# Work function and mean nearest-neighbour distance of films with (110) faces that contain lead

We used the unnamed code with PBE to calculate the work function and mean nearest-neighbour distance of 6 films with (110) faces that contain lead. The table shows the values.

```json
[
  {"crystal": "PbSe(110)", "crystal structure": "rock salt", "film": "6.6 Å", "work function (eV)": 4.39, "mean nearest-neighbour distance (Å)": 3.03},
  {"crystal": "PbBi(110)", "crystal structure": "P4/mmm", "film": "5.0 Å", "work function (eV)": 3.50, "mean nearest-neighbour distance (Å)": 3.24},
  {"crystal": "Au2PbP2(110)", "crystal structure": "Cmcm", "film": "9.5 Å", "work function (eV)": 4.52, "mean nearest-neighbour distance (Å)": 2.43},
  {"crystal": "Mg2Ti2TlAg2Pb(110)", "crystal structure": "–", "film": "10 Å, Pb at the surface", "work function (eV)": 3.98, "mean nearest-neighbour distance (Å)": 2.86},
  {"crystal": "Na2CdPb(110)", "crystal structure": "F-43m", "film": "10.6 Å", "work function (eV)": 3.04, "mean nearest-neighbour distance (Å)": 3.15},
  {"crystal": "ZnPb(110)", "crystal structure": "CsCl type", "film": "10.4 Å", "work function (eV)": 3.94, "mean nearest-neighbour distance (Å)": 3.10}
]
```

The work function tends to be smaller in crystals whose mean nearest-neighbour distance is larger. For PbSe(110) and Mg2Ti2TlAg2Pb(110) the order is not as expected. PbSe(110) has a larger mean nearest-neighbour distance (3.03 Å against 2.86 Å) and a larger work function (4.39 eV against 3.98 eV).